# Elastic constant C44, elastic constant C12, volume per atom and elastic constant C33 of crystals of space group P4/mmm: calculated values

For 9 crystals of space group P4/mmm, the elastic constant C44, elastic constant C12, volume per atom and elastic constant C33 were calculated with VASP at the BEEF-vdW level. The results are given in the table.

\begin{tabular}{lrrrr}
\hline
crystal & C44 (GPa) & C12 (GPa) & volume per atom (Å³) & C33 (GPa) \\
\hline
TaPt & 148.3 & 98 & 16.6 & 405.82 \\
TaRh & 111.2 & 134 & 16.0 & 375.13 \\
TaPd & 110.4 & 92 & 16.6 & 314.79 \\
AlGaIr2 & 89.6 & 176 & 14.1 & 234.61 \\
Ti3Pd5 & 57.9 & 159 & 15.9 & 225.94 \\
NbAl & 107.1 & 38 & 16.9 & 207.81 \\
In2Rh & 32.3 & 29 & 22.3 & 173.13 \\
TiAl & 115.0 & 59 & 16.2 & 170.24 \\
BaYSe2F & 18.6 & 29 & 28.0 & 135.18 \\
\hline
\end{tabular}

Where the elastic constant C12 is higher, the volume per atom is mostly smaller. TaPt goes against this: its elastic constant C12 is higher than that of TiAl (98 GPa against 59 GPa), yet its volume per atom is larger (16.6 Å³ against 16.2 Å³). The extremes of the volume per atom are given by BaYSe2F with 28.0 Å³ at the upper end and by AlGaIr2 with 14.1 Å³ at the lower end.